Table of lattice parameter b, density of states near the Fermi level and lattice parameter c: crystals of space group Cmmm

The lattice parameter b, density of states near the Fermi level and lattice parameter c of 7 crystals of space group Cmmm were computed with the unnamed code, using r2SCAN, and are shown in the following table.

```
crystal   b (Å)  DOS within 0.2 eV of the Fermi level (states/eV per atom)  c (Å)
ZrTi2C   8.7604                                                       0.78   3.09
ZrTi2O   8.3987                                                       0.57   3.02
LuWO4    6.8576                                                       0.42   3.26
ZrTi2N   8.4918                                                       0.41   3.06
LaWO4    7.1957                                                       0.39   3.36
ScWO4    6.9391                                                       0.27   3.01
AlWO4    6.6354                                                       0.16   2.83
```

On the whole, a larger lattice parameter b goes together with a higher density of states near the Fermi level in this table. Compare LaWO4 with LuWO4. The lattice parameter b of LaWO4 is larger (7.1957 Å against 6.8576 Å), while its density of states near the Fermi level is lower (0.39 states/eV per atom against 0.42 states/eV per atom), contrary to the tendency. Averaged over the 3 crystals that contain zirconium, the density of states near the Fermi level is 0.59 states/eV per atom. The remaining crystals give a mean of 0.31 states/eV per atom. No crystal in the table exceeds the density of states near the Fermi level of ZrTi2C, which is 0.78 states/eV per atom, and none falls below that of AlWO4, which is 0.16 states/eV per atom.